**Calculated values: elastic constant C11 and mean nearest-neighbour distance of crystals that contain sulfur**

The following 7 crystals that contain sulfur are shown with elastic constant C11 and mean nearest-neighbour distance. The calculations used MACE-MPA-0+D3(BJ) and were run in MACE 0.3.16. The mean atomic mass is not a calculated result. It follows from the formula.

```
crystal,structure,C11 (GPa),mean nearest-neighbour distance (Å),mean atomic mass (u)
Hf2SO,P-6m2,279.1,2.372,101
WS2,R3m,269.3,2.409,83
Al4TeSe2S,P3m1,61.9,2.464,53
Hf2SeS3,P3m1,141.1,2.555,89
Zr2SeS3,P3m1,133.3,2.583,60
Y4As2S3,P-6m2,110.6,2.733,67
BaSrSO,P4/mmm,109.5,2.864,68
```

- The elastic constant C11 is highest for Hf2SO (279.1 GPa) and lowest for Al4TeSe2S (61.9 GPa).
- Where the elastic constant C11 is higher, the mean atomic mass is mostly higher as well.
- Compare Zr2SeS3 and BaSrSO. The elastic constant C11 is higher for Zr2SeS3 (133.3 GPa) than for BaSrSO (109.5 GPa). The mean atomic mass is lower for Zr2SeS3 (60 u) than for BaSrSO (68 u).